Entries: 14 crystals that contain magnesium. Columns: formation energy and band gap, as calculated with PBEsol in VASP. The mean atomic mass follows directly from the formula and is not a calculated value.

```
crystal,mean atomic mass (u),formation energy (eV/atom),band gap (eV)
MgN2 (I4/mmm),17.44,0.105,0.0
Mg5ZnO6 (P31m),23.57,-2.507,2.9
Mg2Cu (Fddd),37.39,-0.098,0.0
Mg4ZnSb (R-3m),47.39,-0.147,0.0
CaMg2Se3 (P-3m1),54.27,-1.508,2.2
Mg4InSb (R-3m),55.63,-0.168,0.0
MgZnAgSi (F-43m),56.41,0.127,0.0
MgGePb2N4 (Aem2),70.92,0.122,0.0
LiMg3Au2 (P-3m1),78.97,-0.534,0.0
MgIn2As (Cm),82.22,-0.138,0.0
MgPb2S3 (Pmn2_1),89.15,-0.803,0.9
Mg4Cd5HgTe10 (C222),106.79,-0.528,1.1
MgIn2Pb (P6_3/mmc),115.29,0.067,0.0
La2MgPb (P6_3/mmc),127.33,-0.226,0.0
```

Crystals with a larger band gap mostly have a lower formation energy. The comparison between Mg4Cd5HgTe10 and LiMg3Au2 breaks the pattern. The band gap is 1.1 eV for Mg4Cd5HgTe10 and 0.0 eV for LiMg3Au2, but the formation energy of Mg4Cd5HgTe10, -0.528 eV/atom, is higher than the -0.534 eV/atom found for LiMg3Au2. The formation energy is highest for MgZnAgSi and lowest for Mg5ZnO6, at 0.127 eV/atom and -2.507 eV/atom. Band gaps from PBEsol are usually smaller than measured ones. Whether every crystal here can actually be made is not settled by calculations of this kind. Some are known only on paper.